### The change in volume per atom and distance to the site's neighbours of point defects in crystals that contain selenium

Below you will find 10 point defects in crystals that contain selenium, each with its change in volume per atom and distance to the site's neighbours. These numbers were calculated, not measured: the method is SevenNet-0+D3(BJ), and the program is SevenNet.

| crystal | crystal structure | defect | change in volume (%) | mean distance to neighbours (Å) |
|---|---|---|---|---|
| Zn4Hg2TeSe5 | P3m1 | 25% Tl | 1.24 | 2.8306 |
| ZrHf3Se8 | P-3m1 | 12.5% I | 3.40 | 2.9627 |
| Hf4TeSe7 | Pm | 7.14% Bi | 2.74 | 3.0314 |
| Sb4SeS5 | Cm | Ti-doped, cell of 30 atoms | -2.19 | 2.4881 |
| Ga3InTeSe3 | P3m1 | As-doped, cell of 32 atoms | -0.77 | 2.6066 |
| Ga3InSe3S | P3m1 | 8.33% Cl | -0.71 | 2.5411 |
| ZnCdTeSe | P3m1 | P-doped, cell of 36 atoms | -1.88 | 2.3658 |
| GaIn3Se3S | P3m1 | As-doped, cell of 32 atoms | 1.38 | 2.6017 |
| W3MoSe6S2 | P3m1 | 25% Br | 1.77 | 2.6081 |
| Se | P3_221 | 3.7% P | -0.71 | 2.3231 |

The largest change in volume per atom belongs to ZrHf3Se8 with 12.5% I (3.40 %), and the smallest to Ti-doped Sb4SeS5 (-2.19 %). There is a tendency here: a larger change in volume per atom usually goes along with a larger distance to the site's neighbours. Se with 3.7% P and Ti-doped Sb4SeS5 go against this. With -0.71 %, Se with 3.7% P has the larger change in volume per atom (for Ti-doped Sb4SeS5 it is -2.19 %), but the distance to the site's neighbours of Se with 3.7% P, 2.3231 Å, is smaller than that of Ti-doped Sb4SeS5, 2.4881 Å.